Lattice parameter a, shear modulus and c-axis product of resistivity and mean free path of crystals of space group P4mm

The following table gives calculated lattice parameter a, shear modulus and c-axis product of resistivity and mean free path for 8 crystals of space group P4mm. The calculations used PBEsol and were carried out in the unnamed code.

| crystal | a (Å) | shear modulus (GPa) | c-axis product of resistivity and mean free path (×10⁻¹⁶ Ω m²) |
|---|---|---|---|
| TiNbPtRu | 2.923 | 80.2 | 48.902 |
| TaW2Mo | 3.171 | 128.3 | 8.428 |
| Ta2Si3Ge | 3.280 | 140.6 | 16.507 |
| TiCuAgRu | 3.150 | 62.8 | 19.457 |
| TiTaMo2 | 3.141 | 79.5 | 7.101 |
| Cu2PtRh | 2.693 | 83.0 | 10.895 |
| TiCuRuW | 3.110 | 95.8 | 36.283 |
| NbAlRhRu | 2.992 | 92.9 | 11.562 |

Comparing the c-axis product of resistivity and mean free path column with the lattice parameter a column, we find no clear pattern between the two.